# Survey of nitrogen vacancies: outward shift of the neighbours, maximum shift of a host atom and maximum gap near the Fermi level

Each of the 10 nitrogen vacancies in the table has its outward shift of the neighbours, maximum shift of a host atom and maximum gap near the Fermi level from a calculation with r2SCAN+rVV10, run in the unnamed code.

```
crystal,crystal structure,defect,mean outward shift of neighbours (Å),max. shift of a host atom (Å),max. gap near the Fermi level (eV)
Sc3Al3GaIn4BN12,P3,"N vacancy (site 1 of 8), cell of 23 atoms",0.497,0.5,0.76
Y3Sc4InN8,Pmmm,"N vacancy (next to 4 Sc and 2 Y), cell of 31 atoms",0.082,0.1,0.36
ScAlN2,P4/mmm,"N vacancy (next to 4 Al and 2 Sc), cell of 63 atoms",0.076,0.1,0.73
YScInN3,I4mm,"N vacancy (next to 1 In, 4 Sc and 1 Y), cell of 29 atoms",0.054,0.4,0.87
BN,zinc blende,"N vacancy, cell of 31 atoms",0.052,0.1,3.63
Ga3In2N5,R3m,"N vacancy (site 5 of 5), cell of 29 atoms",0.019,0.1,0.90
Ge2SiN4,R3m,"N vacancy (site 3 of 4), cell of 27 atoms",0.009,0.0,1.19
AlIn3N4,P-43m,"N vacancy, cell of 31 atoms",0.001,0.3,1.71
ScAl3Ga2N6,Cm,"N vacancy (site 3 of 6), cell of 35 atoms",-0.024,0.2,1.51
Si3N4,P6_3/m,"N vacancy (site 2 of 2), cell of 41 atoms",-0.083,0.1,2.63
```

The N vacancy in BN has the largest maximum gap near the Fermi level in the table, 3.63 eV, and the N vacancy in Y3Sc4InN8 has the smallest, at 0.36 eV. There is a tendency for the outward shift of the neighbours to be smaller in crystals whose maximum gap near the Fermi level is larger. Compare the N vacancy in BN with the N vacancy in ScAl3Ga2N6: a larger maximum gap near the Fermi level for the N vacancy in BN (3.63 eV against 1.51 eV) comes with a larger outward shift of the neighbours (0.052 Å against -0.024 Å).